We now look at 16 crystals of space group Fd-3m that contain oxygen. Their density, band gap and mean nearest-neighbour distance, as given below, come from PBE calculations carried out in VASP 6.6.1. The mean atomic mass is simply worked out from the formula, so it is not a result of the calculations.

| crystal | density (g/cm³) | mean atomic mass (u) | band gap (eV) | mean nearest-neighbour distance (Å) |
|---|---|---|---|---|
| Hg2Ir2O7 | 10.75 | 81.6 | 0.00 | 2.04 |
| Ta2Pb2O7 | 9.32 | 80.8 | 1.64 | 2.11 |
| Pb2Bi2O7 | 8.80 | 85.9 | 0.00 | 2.24 |
| Sn2Bi2O7 | 8.21 | 69.8 | 2.71 | 2.16 |
| Ta2Sn2O7 | 7.66 | 64.7 | 1.51 | 2.09 |
| AuO2 | 7.57 | 76.3 | 0.00 | 2.12 |
| Ru3O4 | 7.52 | 52.5 | 0.00 | 2.04 |
| Rh3O4 | 7.51 | 53.2 | 0.00 | 2.07 |
| Ta2Ge2O7 | 7.08 | 56.3 | 2.34 | 2.07 |
| In2Sn2O7 | 6.88 | 52.6 | 0.26 | 2.12 |
| LiRhO2 | 5.99 | 35.5 | 1.33 | 2.11 |
| CsMo2O6 | 4.96 | 46.8 | 0.00 | 2.09 |
| AgO2 | 4.91 | 46.6 | 0.00 | 2.11 |
| KAsO3 | 4.24 | 32.4 | 0.00 | 2.03 |
| LiTe2O6 | 4.17 | 39.8 | 0.00 | 2.12 |
| NaAlO2 | 2.12 | 20.5 | 1.40 | 2.13 |

Among these crystals, Hg2Ir2O7 has the highest density, at 10.75 g/cm³, and NaAlO2 the lowest density, at 2.12 g/cm³. There is a general tendency for the density to be higher in crystals whose mean atomic mass is higher. An exception appears with Ta2Ge2O7 and Ru3O4. The density of Ta2Ge2O7 is lower (7.08 g/cm³, against 7.52 g/cm³ for Ru3O4), even though Ta2Ge2O7 has the higher mean atomic mass (56.3 u, against 52.5 u). Why is Ta2Ge2O7 less dense than Ru3O4 when its atoms are heavier? Density is the mean atomic mass over the volume per atom, and the volume per atom of Ta2Ge2O7 is 13.198 Å³, against 11.590 Å³ for Ru3O4. The larger volume fully accounts for the lower density. The series Ta2Ge2O7 7.08 g/cm³, Ta2Sn2O7 7.66 g/cm³, Ta2Pb2O7 9.32 g/cm³ changes only one element, taken from successive rows of one group. The density grows at every step.